## Crystals that contain oxygen: mean nearest-neighbour distance and band gap

The table lists mean nearest-neighbour distance and band gap for 16 crystals that contain oxygen. All values were calculated at the PBEsol level with VASP.

```
crystal             mean nearest-neighbour distance (Å)  band gap (eV)
YBi2IO4 (P4/mmm)                                 2.4220          1.419
Ca2AgO3 (C2/m)                                   2.2022          0.000
Ca2Fe2BrClO4 (Cm)                                2.1912          0.000
BaSrTiPbO6 (F-43m)                               2.1594          1.699
Zr2GeO6 (I4/mmm)                                 2.1486          0.000
LiInO (P4/mmm)                                   2.1485          0.000
LuScO3 (I4/mcm)                                  2.1286          1.403
Y2ZrO5 (Pnma)                                    2.1141          3.920
ZrHfSnPb3O9 (Cm)                                 2.1118          2.962
ZrSiO4 (P4/mmm)                                  2.0628          0.000
ZrHf2VO8 (Cmmm)                                  1.9963          0.000
LaMgScO4 (I4mm)                                  1.9743          2.727
CrIn2O6 (P-31m)                                  1.9104          0.457
ReW2O9 (P-3m1)                                   1.8858          0.000
WPO4 (I4_1/a)                                    1.6759          0.000
Sn2P2O7 (P2_1/c)                                 1.6403          3.194
```

Mean nearest-neighbour distance: maximum 2.4220 Å for YBi2IO4, minimum 1.6403 Å for Sn2P2O7. Across the listed crystals, band gap and mean nearest-neighbour distance vary without a clear connection.